## Calculated values of longitudinal speed of sound, Young's modulus, Poisson's ratio and density for crystals of space group Cm

For 9 crystals of space group Cm, the longitudinal speed of sound, Young's modulus, Poisson's ratio and density were calculated with SevenNet-l3i5+D3(BJ) using SevenNet. The results are tabulated below.

```json
[
  {"crystal": "MgCd2HgSe4", "longitudinal speed of sound (km/s)": 3.39, "Young's modulus (GPa)": 34, "Poisson's ratio": 0.3820, "density (g/cm³)": 5.62},
  {"crystal": "Zn3CdHg2S6", "longitudinal speed of sound (km/s)": 3.99, "Young's modulus (GPa)": 49, "Poisson's ratio": 0.3721, "density (g/cm³)": 5.55},
  {"crystal": "Mg3Zn2CdTe6", "longitudinal speed of sound (km/s)": 3.55, "Young's modulus (GPa)": 35, "Poisson's ratio": 0.3639, "density (g/cm³)": 4.71},
  {"crystal": "Zn8TeSeS6", "longitudinal speed of sound (km/s)": 4.71, "Young's modulus (GPa)": 64, "Poisson's ratio": 0.3453, "density (g/cm³)": 4.57},
  {"crystal": "AlInSe3", "longitudinal speed of sound (km/s)": 3.86, "Young's modulus (GPa)": 53, "Poisson's ratio": 0.3290, "density (g/cm³)": 5.23},
  {"crystal": "AlInS3", "longitudinal speed of sound (km/s)": 5.03, "Young's modulus (GPa)": 68, "Poisson's ratio": 0.3166, "density (g/cm³)": 3.83},
  {"crystal": "Al3Ga5As4P4", "longitudinal speed of sound (km/s)": 5.43, "Young's modulus (GPa)": 90, "Poisson's ratio": 0.3031, "density (g/cm³)": 4.15},
  {"crystal": "AlInO3", "longitudinal speed of sound (km/s)": 5.87, "Young's modulus (GPa)": 154, "Poisson's ratio": 0.2725, "density (g/cm³)": 5.63},
  {"crystal": "SnSiO3", "longitudinal speed of sound (km/s)": 4.72, "Young's modulus (GPa)": 93, "Poisson's ratio": 0.2577, "density (g/cm³)": 5.10}
]
```

Where the Young's modulus was higher, the Poisson's ratio was usually lower. Zn3CdHg2S6 and Mg3Zn2CdTe6 went against this tendency. Zn3CdHg2S6 had the higher Young's modulus (49 GPa against 35 GPa), yet its Poisson's ratio (0.3721) was higher than that of Mg3Zn2CdTe6 (0.3639). The 3 crystals that contain cadmium had a mean Poisson's ratio of 0.3727. The others had a mean of 0.3040. Across the table, the Poisson's ratio ranged from 0.2577 for SnSiO3 to 0.3820 for MgCd2HgSe4.